The table lists 7 films that contain caesium with their surface energy, electron affinity and ionisation energy, calculated with PBE in GPAW 26.7.0.

| crystal | crystal structure | film | surface energy (J/m²) | electron affinity (eV) | ionisation energy (eV) |
|---|---|---|---|---|---|
| CsRbLu2Se4(010) | C2/m | 6.3 Å | 0.5 | 2.445 | 3.91 |
| Cs2TlFeF6(110) | Fm-3m | 9.9 Å | 0.2 | 4.595 | 5.17 |
| CsRbSnBr6(110) | F-43m | 3.9 Å | 0.1 | 4.531 | 6.50 |
| Cs2GaAgCl6(11-20) | P-3m1 | 7.4 Å | 0.1 | 3.106 | 5.61 |
| Cs2PbCl6(110) | Fm-3m | 3.8 Å | 0.1 | 5.285 | 7.09 |
| CsGaS2(001) | C2/c | 16.6 Å | 0.4 | 2.582 | 5.25 |
| Cs6IClO2(11-20) | P-6m2 | 12.2 Å | 0.1 | 1.152 | 2.22 |

Comparing any two crystals, the one with the larger electron affinity usually has the higher ionisation energy too. Cs2TlFeF6(110) and Cs2GaAgCl6(11-20) go against this tendency: Cs2TlFeF6(110) has the larger electron affinity (4.595 eV against 3.106 eV), yet its ionisation energy, 5.17 eV, is lower than that of Cs2GaAgCl6(11-20), 5.61 eV. Cs2PbCl6(110) has the largest electron affinity in the table, 5.285 eV, and Cs6IClO2(11-20) the smallest, 1.152 eV.